# Calculated net spin moment per atom, density of states near the Fermi level, degree of spin polarisation near the Fermi level and formation energy of crystals that contain zirconium

The table lists the net spin moment per atom, density of states near the Fermi level, degree of spin polarisation near the Fermi level and formation energy of 9 crystals that contain zirconium, which I calculated with PBEsol in VASP.

| crystal | net moment per atom (μB) | DOS within 0.2 eV of the Fermi level (states/eV per atom) | degree of spin polarisation (%) | formation energy (eV/atom) |
|---|---|---|---|---|
| Sr2ZrRuO6 (C2/m) | 0.20 | 0.261 | 93 | −2.672 |
| CaZrRuPbO6 (F-43m) | 0.20 | 0.280 | 75 | −2.183 |
| SrZrRu2O6 (Fm-3m) | 0.17 | 0.737 | 51 | −1.542 |
| ZrTi2Cr2N5 (R3m) | 0.47 | 0.422 | 12 | −1.347 |
| ZrVN2 (P-3m1) | 0.06 | 0.703 | 6 | −1.269 |
| ZrCoN2 (R-3m) | 0.24 | 0.619 | 85 | −0.855 |
| ZrCo2Sn (Heusler) | 0.50 | 0.327 | 43 | −0.442 |
| Zr2FePd3 (R-3m) | 0.26 | 1.109 | 36 | −0.431 |
| ZrNi5 (F-43m) | 0.05 | 1.155 | 14 | −0.341 |

Of all entries, ZrNi5 shows the highest density of states near the Fermi level, at 1.155 states/eV per atom, while the lowest density of states near the Fermi level belongs to Sr2ZrRuO6, at 0.261 states/eV per atom. As a tendency, I see a higher density of states near the Fermi level in the crystals whose formation energy is higher. An exception to this tendency: ZrCo2Sn has a formation energy of −0.442 eV/atom, above the −1.542 eV/atom of SrZrRu2O6, but its density of states near the Fermi level (0.327 states/eV per atom) is lower than that of SrZrRu2O6 (0.737 states/eV per atom). The 3 crystals that contain oxygen have a mean density of states near the Fermi level of 0.426 states/eV per atom, the others one of 0.723 states/eV per atom.